# Calculated gap between filled and empty levels and maximum atomic spin moment of point defects in crystals that contain barium

Calculations with HSE06, carried out in VASP, provide the gap between filled and empty levels and maximum atomic spin moment of the 8 point defects in crystals that contain barium listed in the table below. Structural relaxation had been carried out beforehand with PBEsol, and the resulting structures were used without further change.

```
crystal,crystal structure,defect,gap between filled and empty levels (eV),max. spin moment of an atom (μB)
Ba2SrTi3O9,Amm2,11.1% N,1.642,0.55
Ba2H3NO6,P-62m,"K-doped, cell of 24 atoms",0.182,0.14
BaSrTi2O6,I4mm,16.7% N,0.333,0.57
Ba4Ta2O9,P6_3/m,"Ba vacancy (site 3 of 3), cell of 29 atoms",0.828,0.27
BaS,I4/mmm,"6.25% Sb, +1% biaxial strain in the (001) plane",0.640,0.33
Ba2HfTiO6,Fm-3m,"Ba vacancy, cell of 29 atoms",0.000,0.00
BaSnO3,I4/mcm,"N-doped, cell of 30 atoms",1.926,0.58
BaTiO3,P4mm,"Ba vacancy, cell of 29 atoms",0.344,0.41
```

The largest gap between filled and empty levels in the table belongs to N-doped BaSnO3, at 1.926 eV, while the smallest is that of the Ba vacancy in Ba2HfTiO6, at 0.000 eV. Crystals with a larger maximum atomic spin moment tend to have a larger gap between filled and empty levels as well, although the relation is not strict. Compared with the Ba vacancy in Ba4Ta2O9, BaSrTi2O6 with 16.7% N has the larger maximum atomic spin moment (0.57 μB against 0.27 μB) and nevertheless the smaller gap between filled and empty levels (0.333 eV against 0.828 eV), contrary to the tendency.